Calculations with PBE in Quantum ESPRESSO were carried out for 8 crystals that contain palladium, and the resulting volume per atom and formation energy are collected below.

| crystal | structure | volume per atom (Å³) | formation energy (eV/atom) |
|---|---|---|---|
| BaPd2As2 | C2/m | 21.89 | -0.74 |
| Ti3Pd2PtGe3 | Amm2 | 15.90 | -0.71 |
| Pd2Si | P-62m | 14.45 | -0.68 |
| Pd2Ge | P6_3/mmc | 15.33 | -0.39 |
| Pd2TeSe | P-6m2 | 20.60 | -0.27 |
| PdSb | rock salt | 21.46 | -0.23 |
| Pd16SbPI2 | I-4 | 17.22 | -0.11 |
| PdSiGe | P4/nmm | 16.73 | 0.05 |

Within this set, the formation energy cannot be inferred from the volume per atom, as no clear relation between them is seen. The formation energy is highest for PdSiGe, with 0.05 eV/atom, and lowest for BaPd2As2, with -0.74 eV/atom.